# Calculated shear modulus, Debye temperature and effective electron mass for crystals that contain sodium

For 7 crystals that contain sodium, the shear modulus, Debye temperature and effective electron mass were calculated at the r2SCAN+D3(BJ) level using the unnamed code. The results are collected in the following table.

| crystal | shear modulus (GPa) | elastic Debye temperature (K) | electron mass (mₑ) |
|---|---|---|---|
| KNa2Cl3 (Immm) | 14.2 | 292 | 0.4 |
| Na6CdI8 (Fm-3m) | 10.0 | 159 | 0.4 |
| Na6CdBr8 (Fm-3m) | 12.7 | 206 | 0.4 |
| NaScZn4N4 (P2/m) | 88.1 | 579 | 0.2 |
| Na2TaNbO6 (R3) | 46.2 | 414 | 2.8 |
| Na7LiSe4 (P-43m) | 16.6 | 280 | 0.3 |
| Na3Li5Se4 (P-43m) | 15.7 | 286 | 0.3 |

The Debye temperature and the shear modulus tend to rise together: where the Debye temperature is higher, the shear modulus is usually higher too. The trend does not hold for every pair. KNa2Cl3 has the higher Debye temperature (292 K against 280 K), yet its shear modulus is lower than that of Na7LiSe4 (14.2 GPa against 16.6 GPa). The shear modulus is highest for NaScZn4N4 and lowest for Na6CdI8, at 88.1 GPa and 10.0 GPa respectively.